Results for crystals that contain carbon: c-axis product of resistivity and mean free path and Poisson's ratio

We ran PBEsol calculations in the unnamed code for 9 crystals that contain carbon. The table gives the resulting c-axis product of resistivity and mean free path and Poisson's ratio for each of them.

| crystal | structure | c-axis product of resistivity and mean free path (×10⁻¹⁶ Ω m²) | Poisson's ratio |
|---|---|---|---|
| Hf2TiC3 | P-3m1 | 22.95 | 0.2042 |
| TaV2CN2 | P3m1 | 92.22 | 0.2310 |
| HfTiC | R3m | 18.42 | 0.2588 |
| ZrHfC | R3m | 19.73 | 0.2664 |
| WMoC | P3m1 | 6.18 | 0.2768 |
| VWPC | R3m | 16.89 | 0.3002 |
| V2AlC | R-3m | 10.89 | 0.3129 |
| MoSiC2 | P-4m2 | 9.19 | 0.3624 |
| VWC2 | P-4m2 | 9.47 | 0.3896 |

Crystals with a larger c-axis product of resistivity and mean free path mostly have a lower Poisson's ratio. V2AlC and WMoC go against this tendency. With a c-axis product of resistivity and mean free path of 10.89 ×10⁻¹⁶ Ω m², V2AlC is above WMoC (6.18 ×10⁻¹⁶ Ω m²), while the Poisson's ratio of V2AlC, 0.3129, is higher than that of WMoC, 0.2768. Looking at the c-axis product of resistivity and mean free path column, the values range from 6.18 ×10⁻¹⁶ Ω m² for WMoC up to 92.22 ×10⁻¹⁶ Ω m² for TaV2CN2.